**Calculated distance to the site's neighbours and maximum atomic spin moment of tantalum-doped crystals**

We calculated the distance to the site's neighbours and maximum atomic spin moment of 9 tantalum-doped crystals with r2SCAN in the unnamed plane-wave code. The results are collected in the table below.

```json
[
  {"crystal": "Sr2Ti3O8", "crystal structure": "C2/m", "defect": "Ta-doped, cell of 26 atoms", "mean distance to neighbours (Å)": 2.006, "max. spin moment of an atom (μB)": 0.44},
  {"crystal": "CaF2", "crystal structure": "fluorite", "defect": "Ta-doped, cell of 24 atoms", "mean distance to neighbours (Å)": 2.297, "max. spin moment of an atom (μB)": 0.69},
  {"crystal": "Sr2AlMoO6", "crystal structure": "Fm-3m", "defect": "Ta-doped, cell of 40 atoms", "mean distance to neighbours (Å)": 1.981, "max. spin moment of an atom (μB)": 0.63},
  {"crystal": "Li2NbOsO6", "crystal structure": "R-3", "defect": "Ta-doped, cell of 40 atoms", "mean distance to neighbours (Å)": 1.976, "max. spin moment of an atom (μB)": 1.33},
  {"crystal": "HfNb3O6", "crystal structure": "R-3", "defect": "Ta-doped, cell of 40 atoms", "mean distance to neighbours (Å)": 2.016, "max. spin moment of an atom (μB)": 0.07},
  {"crystal": "WO3", "crystal structure": "Pmmn", "defect": "Ta-doped, −1% biaxial strain in the (100) plane, cell of 32 atoms", "mean distance to neighbours (Å)": 1.962, "max. spin moment of an atom (μB)": 0.07},
  {"crystal": "CaMoO4", "crystal structure": "I4_1/a", "defect": "Ta-doped, cell of 48 atoms", "mean distance to neighbours (Å)": 1.865, "max. spin moment of an atom (μB)": 0.14},
  {"crystal": "Ba2TiRuO6", "crystal structure": "Fm-3m", "defect": "Ta-doped, cell of 40 atoms", "mean distance to neighbours (Å)": 1.984, "max. spin moment of an atom (μB)": 1.02},
  {"crystal": "Y2O3", "crystal structure": "C2/m", "defect": "Ta-doped, cell of 45 atoms", "mean distance to neighbours (Å)": 2.300, "max. spin moment of an atom (μB)": 0.78}
]
```

The distance to the site's neighbours does not follow the maximum atomic spin moment in any clear way for these crystals.